**Crystals of space group P2/m: volume per atom and density**

The table below lists the volume per atom and density of 10 crystals of space group P2/m, calculated with GFN1-xTB in tblite. Unlike the other columns, the mean atomic mass followed directly from the formula.

```
crystal  mean atomic mass (u)  volume per atom (Å³)  density (g/cm³)
Si3Ge                    39.2                22.564            2.886
Si5Sn                    43.2                23.346            3.072
Ge5Sn                    80.3                25.481            5.234
Ge3Sn                    84.1                26.106            5.353
ZrTi7N8                  33.6                 9.214            6.064
Ti7MoN8                  33.9                 9.233            6.104
TiRu3O8                  39.9                10.204            6.497
HfTi7N8                  39.1                 9.246            7.022
Nb7V                     87.7                17.608            8.267
NbW7                    172.5                16.768           17.080
```

As a tendency, a larger volume per atom went with a higher mean atomic mass in this table. Si5Sn and NbW7 went against the tendency. The volume per atom was larger for Si5Sn (23.346 Å³) than for NbW7 (16.768 Å³), while the mean atomic mass of Si5Sn (43.2 u) was lower than that of NbW7 (172.5 u). Likewise, Ge5Sn had a larger volume per atom than Nb7V, 25.481 Å³ as opposed to 17.608 Å³, while the mean atomic mass of Ge5Sn was lower than that of Nb7V, 80.3 u as opposed to 87.7 u. The volume per atom was largest for Ge3Sn (26.106 Å³) and smallest for ZrTi7N8 (9.214 Å³). Taking only the 4 crystals that contain titanium gave a mean volume per atom of 9.474 Å³. The other crystals averaged 21.979 Å³.